### Crystals of space group P3m1 that contain rhodium: basal-plane Drude plasma energy, shear modulus and basal-plane product of resistivity and mean free path

This table covers 7 crystals of space group P3m1 that contain rhodium. For each, it gives the basal-plane Drude plasma energy, shear modulus and basal-plane product of resistivity and mean free path, calculated with r2SCAN in the unnamed code.

<table>
<tr><th>crystal</th><th>basal-plane Drude plasma energy (eV)</th><th>shear modulus (GPa)</th><th>basal-plane product of resistivity and mean free path (×10⁻¹⁶ Ω m²)</th></tr>
<tr><td>TiAl2Rh</td><td>4.022</td><td>61</td><td>8.86</td></tr>
<tr><td>Al3CoRh</td><td>5.463</td><td>76</td><td>8.16</td></tr>
<tr><td>Ag2RhIr</td><td>6.265</td><td>67</td><td>6.67</td></tr>
<tr><td>Cu2AgRh</td><td>7.242</td><td>55</td><td>6.55</td></tr>
<tr><td>AgRhIr2</td><td>7.805</td><td>102</td><td>5.26</td></tr>
<tr><td>AgRhRu2</td><td>7.595</td><td>97</td><td>4.83</td></tr>
<tr><td>Pt2RhIr</td><td>7.424</td><td>97</td><td>4.46</td></tr>
</table>

- For shear modulus, AgRhIr2 stands at the top with 102 GPa. Cu2AgRh stands at the bottom with 55 GPa.
- The basal-plane Drude plasma energy largely follows the shear modulus. Crystals with a higher shear modulus mostly show a higher basal-plane Drude plasma energy.
- An exception is Al3CoRh. Its shear modulus of 76 GPa is higher than the 55 GPa of Cu2AgRh. Its basal-plane Drude plasma energy of 5.463 eV is lower than the 7.242 eV of Cu2AgRh.